The density, c-axis product of resistivity and mean free path and basal-plane Drude plasma energy of crystals that contain platinum

This table gives the density, c-axis product of resistivity and mean free path and basal-plane Drude plasma energy of 7 crystals that contain platinum. The figures were calculated, using PBEsol within VASP. The mean atomic mass is simply read off from the formula of each crystal, not obtained from the calculations.

<table>
<tr><th>crystal</th><th>structure</th><th>density (g/cm³)</th><th>c-axis product of resistivity and mean free path (×10⁻¹⁶ Ω m²)</th><th>basal-plane Drude plasma energy (eV)</th><th>mean atomic mass (u)</th></tr>
<tr><td>NiPt2Os</td><td>P4/mmm</td><td>19.42</td><td>5.40</td><td>6.9</td><td>159.8</td></tr>
<tr><td>AgPt3</td><td>I4/mmm</td><td>18.82</td><td>8.81</td><td>5.6</td><td>173.3</td></tr>
<tr><td>NiPt</td><td>R-3m</td><td>16.21</td><td>5.77</td><td>7.5</td><td>126.9</td></tr>
<tr><td>PtRu2</td><td>P-3m1</td><td>15.80</td><td>8.58</td><td>7.2</td><td>132.4</td></tr>
<tr><td>Cu2AgPt</td><td>I-4m2</td><td>13.05</td><td>9.15</td><td>6.6</td><td>107.5</td></tr>
<tr><td>Al2NiPt</td><td>P4/mmm</td><td>9.81</td><td>8.57</td><td>7.1</td><td>76.9</td></tr>
<tr><td>SrGa3Pt</td><td>I4mm</td><td>8.11</td><td>17.18</td><td>5.9</td><td>98.4</td></tr>
</table>

The mean atomic mass and the density tend to rise together: a higher mean atomic mass mostly goes with a higher density. One case running against this is AgPt3, whose mean atomic mass (173.3 u) exceeds that of NiPt2Os (159.8 u) while its density (18.82 g/cm³) is lower than that of NiPt2Os (19.42 g/cm³). Although the atoms of AgPt3 are heavier, it is less dense than NiPt2Os. The reason is that they take up more room: the volume per atom is 15.290 Å³ for AgPt3 against 13.659 Å³ for NiPt2Os, and density is mean atomic mass divided by volume per atom. Of the crystals listed, NiPt2Os has the highest density (19.42 g/cm³) and SrGa3Pt the lowest (8.11 g/cm³).